Computed defect formation energy and outward shift of the neighbours in a set of point defects in crystals that contain tungsten

For 14 point defects in crystals that contain tungsten, the defect formation energy and outward shift of the neighbours were calculated with PET-OMat-S+D3(BJ), using UPET 0.3.1. The results are given in the following table.

```
crystal    crystal structure                                                               defect  defect formation energy (eV)  mean outward shift of neighbours (Å)
WMoS4                  P-6m2                                          W vacancy, cell of 23 atoms                           6.4                                 −0.03
WMoSeS3                 P3m1                     S-on-Mo antisite (next to 6 S), cell of 36 atoms                           5.4                                  0.06
WMo3Se6S2                 Cm                           Mo vacancy (site 1 of 3), cell of 23 atoms                           5.3                                 −0.03
WMoTeSe3                P3m1                                          W vacancy, cell of 23 atoms                           4.3                                 −0.03
W2Se3S                  C2/m                                          S vacancy, cell of 23 atoms                           3.9                                 −0.04
W3SeS5                     –                     S vacancy (site 5 of 5), sheet, cell of 26 atoms                           3.5                                 −0.01
WMoTe2S2              Pmn2_1                                   Te-on-W antisite, cell of 24 atoms                           3.4                                  0.17
WSeS                      Pm                           Se vacancy (site 3 of 4), cell of 23 atoms                           3.2                                 −0.06
WMoSe3S                 P3m1                           Se vacancy (site 1 of 3), cell of 23 atoms                           3.1                                  0.00
WSe2                P6_3/mmc  W vacancy, −3% biaxial strain in the (0001) plane, cell of 23 atoms                           2.6                                 −0.07
W2MoSe2S4                 Cm                     Se-on-S antisite (site 1 of 4), cell of 27 atoms                           0.6                                  0.01
WMo3SeS7                  Cm                     Se-on-S antisite (site 7 of 7), cell of 24 atoms                           0.5                                  0.02
W3MoS8                 P-6m2                     Mo-on-W antisite (site 1 of 2), cell of 48 atoms                          −0.2                                  0.00
WMo3Se3S5               P3m1                     S-on-Se antisite (site 2 of 3), cell of 36 atoms                          −0.5                                 −0.03
```

The outward shift of the neighbours ranges from −0.07 Å for the W vacancy in WSe2 to 0.17 Å for the Te-on-W antisite in WMoTe2S2. Within this set, the defect formation energy gives no clear indication of the outward shift of the neighbours. For the 11 entries that contain selenium, the mean outward shift of the neighbours comes to −0.02 Å. The rest of the table averages 0.05 Å.

Energies are stated for neutral defects, where atoms are exchanged with the pure elements.